**Computed density and mean nearest-neighbour distance in crystals of space group C2/m that contain copper**

In this table you will find 11 crystals of space group C2/m that contain copper. I computed their density and mean nearest-neighbour distance with PET-OMAD-S, running UPET. I have included the mean atomic mass, but it was not calculated in the same sense as the other columns. It comes from the formula alone.

| crystal | density (g/cm³) | mean atomic mass (u) | mean nearest-neighbour distance (Å) |
|---|---|---|---|
| KCuO2 | 3.8 | 34 | 2.045 |
| NaCuO2 | 4.2 | 30 | 1.967 |
| Be3Cu | 4.4 | 23 | 2.216 |
| LiCuO2 | 4.6 | 26 | 1.901 |
| Sr2CaMgCu4P4 | 4.7 | 51 | 2.525 |
| Sr2CaMgCu4Sb4 | 6.0 | 82 | 2.752 |
| AlCu3Rh2O6 | 6.5 | 43 | 1.872 |
| Al3Cu3Ru4 | 8.8 | 68 | 2.502 |
| NiCu4 | 9.4 | 63 | 2.487 |
| Cu6Pt | 11.4 | 82 | 2.501 |
| Cu5Pt | 11.8 | 85 | 2.508 |

If I compare two crystals from the table, the one with the higher density more often than not has the higher mean atomic mass. Compare NiCu4 and Sr2CaMgCu4Sb4. The density is 9.4 g/cm³ for NiCu4 and 6.0 g/cm³ for Sr2CaMgCu4Sb4, the mean atomic mass 63 u and 82 u. Here the crystal with the higher density has the lower mean atomic mass, contrary to the trend. I find Sr2CaMgCu4Sb4 less dense than NiCu4 even though its atoms are heavier. This follows entirely from the volume per atom, which is 22.8 Å³ for Sr2CaMgCu4Sb4 and 11.1 Å³ for NiCu4. Splitting the table into the 4 crystals that contain oxygen and the rest, I find mean values of density of 4.8 g/cm³ and 8.1 g/cm³. Of the crystals in the table, Cu5Pt has the highest density (11.8 g/cm³) and KCuO2 the lowest (3.8 g/cm³).

Whether all of these crystals can actually be made is not something these calculations reveal, and some are known only on paper.